Calculated distance to the site's neighbours, change in volume per atom and substitution energy of point defects in crystals that contain phosphorus

Here we look at 13 point defects in crystals that contain phosphorus. Their distance to the site's neighbours, change in volume per atom and substitution energy were calculated in the unnamed plane-wave code with PBE, and the table below shows the results.

```
crystal,crystal structure,defect,mean distance to neighbours (Å),change in volume (%),substitution energy (eV)
AlGaIn2P4,P3m1,"Ge-doped, cell of 32 atoms",2.48,0.6,1.64
TiPN3,Amm2,"O-doped, cell of 30 atoms",1.59,0.4,-2.87
Ti2AlPt2P,R3m,"Co-doped, cell of 24 atoms",2.44,-2.2,0.66
TaWMoP3,P3m1,"C-doped, cell of 24 atoms",2.37,-2.2,1.73
Al2Ga5As6P,R3m,"Sn-doped, cell of 42 atoms",2.67,2.0,1.62
TaNbAsP,Imm2,"Sb-doped, cell of 36 atoms",2.71,1.2,1.64
B2PN,P3m1,"Si-doped, cell of 36 atoms",1.94,-0.1,1.57
In6SbAs2P3,P31m,"Fe-doped, cell of 36 atoms",2.45,-1.7,1.33
Al4In4Sb3AsP4,R3m,"Cd-doped, cell of 32 atoms",2.63,-0.2,0.68
TiZn3AgP4,P-43m,"C-doped, cell of 36 atoms",2.11,-2.5,2.74
GaInP2,C2/m,"Te-doped, cell of 36 atoms",2.89,2.4,-0.14
GaAlP2,R3m,"N-doped, cell of 28 atoms",1.97,-4.5,0.25
Ga2InP3,Cm,"Sn-doped, −3.6% biaxial strain in the (11-20) plane, cell of 24 atoms",2.61,2.2,2.04
```

The distance to the site's neighbours ranges from 1.59 Å for O-doped TiPN3 up to 2.89 Å for Te-doped GaInP2. As a rule, though not without exceptions, the crystals whose distance to the site's neighbours is larger are also those whose change in volume per atom is larger. You can see an exception in Co-doped Ti2AlPt2P and O-doped TiPN3: Co-doped Ti2AlPt2P has the larger distance to the site's neighbours of the two, 2.44 Å compared with 1.59 Å, and still its change in volume per atom (−2.2 %) is smaller than that of O-doped TiPN3 (0.4 %). Grouping the crystals gives the following means for the distance to the site's neighbours: 2.05 Å for the 3 that contain titanium, and 2.47 Å for the remainder. Ge-doped AlGaIn2P4 and Co-doped Ti2AlPt2P have nearly equal distances to the site's neighbours, 2.48 Å and 2.44 Å, yet quite different changes in volume per atom, 0.6 % and −2.2 %. The defect energies are for neutral defects, with atoms exchanged with the pure elements.